# Calculated distance to the site's neighbours and change in volume per atom of point defects in crystals that contain molybdenum

For 10 point defects in crystals that contain molybdenum we calculated the distance to the site's neighbours and change in volume per atom with PBE+D3(BJ), running GPAW 26.7.0, and the results are summarised below.

| crystal | crystal structure | defect | mean distance to neighbours (Å) | change in volume (%) |
|---|---|---|---|---|
| MoS2 | P6_3/mmc | W-doped, +1.5% biaxial strain in the (0001) plane, cell of 24 atoms | 2.410 | 0.06 |
| MoSeS | P-6m2 | P-doped, cell of 24 atoms | 2.427 | -1.21 |
| TaW2MoS8 | Pmm2 | Ga-doped, cell of 24 atoms | 2.477 | 2.08 |
| W3MoSe3S5 | P3m1 | Cl-doped, cell of 36 atoms | 2.504 | -0.65 |
| WMo3S8 | P-6m2 | Sb-doped, cell of 48 atoms | 2.513 | 1.60 |
| WMoTe2S2 | Pm | 25% As | 2.677 | -0.24 |
| WMoTeS3 | P-6m2 | Sb-doped, cell of 36 atoms | 2.729 | 0.88 |
| Mo2TeSeS2 | P3m1 | Sb-doped, cell of 24 atoms | 2.789 | -0.69 |
| Mo2Te2SeS | P3m1 | Bi-doped, cell of 24 atoms | 2.807 | 2.59 |
| ZrMoS4 | P-6m2 | 25% As | 2.873 | -0.07 |

We see no obvious link between change in volume per atom and distance to the site's neighbours in this set. The 4 crystals that contain tellurium have a mean distance to the site's neighbours of 2.751 Å, against 2.534 Å for the rest.